Using VASP with r2SCAN, we computed the distance to the site's neighbours and change in volume per atom of 15 point defects in crystals that contain gold, and the table reports the results.

```
crystal	crystal structure	defect	mean distance to neighbours (Å)	change in volume (%)
ThAl2Au2	P4/nmm	Cd-doped, cell of 30 atoms	2.6707	0.875
SrAuSi3	I4mm	Pd-doped, cell of 25 atoms	2.4398	-0.905
Li2GaAu	F-43m	Ge-doped, cell of 32 atoms	2.6659	-0.134
LuAu	CsCl type	25% Zr	3.0199	-1.744
KIn6Au4	P-6m2	8.33% Cd	2.9214	-0.334
MgAu	CsCl type	Cu-doped, cell of 32 atoms	2.8072	-0.734
MgAu2	I4/mmm	11.1% Zn	2.8354	-0.612
Ag3Au	Cu3Au type	Ga-doped, cell of 32 atoms	2.8887	-0.104
RbIn6Au4	P-6m2	25% Cu	2.8403	-3.005
CuAuSn2	P3m1	16.7% In	2.7361	-0.716
YAuO2	P6_3/mmc	La-doped, cell of 32 atoms	2.4015	2.122
Au5Sn	R32	Ir-doped, cell of 24 atoms	2.9213	-0.827
MnAuSb	half-Heusler	25% Co	2.7477	-2.197
Ca2AuN	Cmcm	12.5% Bi	3.3477	2.071
CsAu	CsCl type	Zn-doped, cell of 32 atoms	3.8482	1.007
```

Among these crystals, Zn-doped CsAu has the largest distance to the site's neighbours, 3.8482 Å, and La-doped YAuO2 the smallest, 2.4015 Å. Sorting the crystals by change in volume per atom does not bring any clear order into their distances to the site's neighbours.